I ran PBE calculations in VASP for 9 crystals of space group P4_132 and collected their lattice parameter a and formation energy in the table below.

| crystal | a (Å) | formation energy (eV/atom) |
|---|---|---|
| Mn3Zn2C | 6.441 | -0.046 |
| Cr3Al2B | 6.544 | -0.082 |
| V3Zn2C | 6.634 | -0.259 |
| V3Re2C | 6.740 | -0.186 |
| V3Al2B | 6.764 | -0.316 |
| V3Re2B | 6.776 | -0.156 |
| Fe2Mo3B | 6.790 | 0.070 |
| V3Mo2B | 6.830 | 0.007 |
| Mg3Ru2 | 6.951 | -0.129 |

Knowing the lattice parameter a of a crystal in this set tells me little about its formation energy. With values of 6.776 Å and 6.790 Å, V3Re2B and Fe2Mo3B are almost equal in lattice parameter a, yet their formation energy differs clearly: -0.156 eV/atom against 0.070 eV/atom. The 5 crystals that contain vanadium have a mean formation energy of -0.182 eV/atom. For the others the mean is -0.047 eV/atom. The formation energy ranges from -0.316 eV/atom for V3Al2B to 0.070 eV/atom for Fe2Mo3B.